For 12 films that contain calcium, the minimum direct gap, ionisation energy and electron affinity were calculated with HSE06@PBE, using GPAW 26.7.0, and are collected in the following table. The calculations were done on structures that had previously been relaxed with PBE.

| crystal | crystal structure | film | minimum direct gap (eV) | ionisation energy (eV) | electron affinity (eV) |
|---|---|---|---|---|---|
| BaCaF4(11-20) | R-3m | 8.4 Å | 7.5 | 8.28 | 0.78 |
| CaO(001) | rock salt | 9.7 Å | 4.3 | 5.31 | 1.04 |
| CaF2(111) | fluorite | 15.9 Å | 8.9 | 9.86 | 1.17 |
| CaMgS2(001) | – | 10 Å, Ca at the surface | 3.9 | 5.26 | 1.36 |
| CaSeO3(110) | Pnma | 7.8 Å | 5.7 | 7.07 | 1.50 |
| BaCaCl4(110) | – | 10 Å, Ca at the surface | 5.7 | 7.55 | 1.90 |
| CaSO4(110) | F-43m | 6.0 Å | 6.8 | 8.76 | 1.93 |
| SrCaBr4(11-20) | R-3m | 5.2 Å | 5.0 | 7.03 | 2.03 |
| CaLiAs(10-10) | P-62m | 6.2 Å | 1.1 | 3.45 | 2.39 |
| Ca2Zn2SeS3(11-20) | P3m1 | 4.2 Å | 3.7 | 6.34 | 2.60 |
| Ca2PbO4(010) | Pbam | 5.0 Å | 3.1 | 6.19 | 3.15 |
| CaGaGeH(11-20) | P3m1 | 10.4 Å | 1.1 | 4.29 | 3.40 |

The ionisation energy and the minimum direct gap broadly rise together: the crystals with a higher ionisation energy mostly have a larger minimum direct gap. This does not hold for Ca2Zn2SeS3(11-20) and CaO(001). The ionisation energy of Ca2Zn2SeS3(11-20) is higher (6.34 eV against 5.31 eV), but its minimum direct gap is smaller, at 3.7 eV against 4.3 eV.